Using CP2K, the density of states near the Fermi level and work function were calculated at the PBEsol level for 7 single layers, and the values are summarised in the following table.

| crystal | DOS within 0.2 eV of the Fermi level (states/eV per atom) | work function (eV) |
|---|---|---|
| NbIN | 0.539 | 3.968 |
| TaMo3Te8 | 0.513 | 4.996 |
| ZrSnTe4 | 0.358 | 5.110 |
| CoTe | 1.144 | 3.983 |
| VIN | 0.838 | 4.161 |
| Hf2MoSnS8 | 0.380 | 5.942 |
| Ru3Se4 | 0.750 | 4.191 |

A larger work function is, on the whole, accompanied by a lower density of states near the Fermi level. The comparison of VIN with NbIN runs counter to this trend. Although VIN has the larger work function of the two (4.161 eV against 3.968 eV), its density of states near the Fermi level is higher (0.838 states/eV per atom against 0.539 states/eV per atom). The highest density of states near the Fermi level in the table is that of CoTe (1.144 states/eV per atom), and the lowest is that of ZrSnTe4 (0.358 states/eV per atom).